## How crystals of space group P-3m1 compare in mean nearest-neighbour distance and density

Using PET-OMat-S as implemented in UPET 0.3.1, we computed the mean nearest-neighbour distance and density of 7 crystals of space group P-3m1, and the table shows them side by side. No calculation is behind the mean atomic mass. The formula of each crystal determines it.

```
crystal     mean nearest-neighbour distance (Å)  density (g/cm³)  mean atomic mass (u)
PdPt                                     2.7655            16.15                 150.8
HfCrSb2                                  2.7944             8.63                 118.5
In3Ni2                                   2.6416             8.44                  92.4
Ta2NbN3                                  2.2351            12.52                  82.8
CaCu2Sb2                                 2.7082             5.86                  82.1
La2SeO2                                  2.5564             6.17                  77.8
MnFeNi2Ge2                               2.4291             8.39                  62.2
```

No other crystal in the table reaches the density of PdPt, 16.15 g/cm³, and none falls below that of CaCu2Sb2, 5.86 g/cm³. A higher density generally goes with a higher mean atomic mass here, although individual crystals may not follow it. One pair that goes against it is MnFeNi2Ge2 and CaCu2Sb2. Although MnFeNi2Ge2 has the higher density, 8.39 g/cm³ compared with 5.86 g/cm³, its mean atomic mass of 62.2 u is lower than the 82.1 u of CaCu2Sb2. Each atom of CaCu2Sb2 occupies 23.3 Å³, each atom of MnFeNi2Ge2 only 12.3 Å³. Since density equals mean atomic mass divided by volume per atom, this difference in volume is enough to make CaCu2Sb2 the less dense crystal despite its heavier atoms.